We calculated the formation energies of 16 crystals of space group Amm2 with PBEsol, using GPAW, and collected the results in the table below. No calculation was needed for the mean atomic mass. It is fixed by each formula.

```
crystal	mean atomic mass (u)	formation energy (eV/atom)
Si5Sn3	62	0.15
Cu6SbAsSe8	76	-0.14
Al2W2BC	74	0.15
BaB3C5	26	0.01
Zr2HfTiN2	73	-1.37
B4BiP3	43	0.04
KNbO3	36	-2.62
AgGaS2	60	-0.39
InAg7Au2Sn2	125	0.03
Hf3SnO8	65	-3.04
Cu3AgPt2	115	-0.04
La2CuPdSi4	70	-0.61
Ga3Au	102	-0.09
LiGaNi3Cu3	55	-0.11
Hf3GeO8	61	-2.96
WMo	140	0.00
```

There is no obvious link between the formation energy and the mean atomic mass here.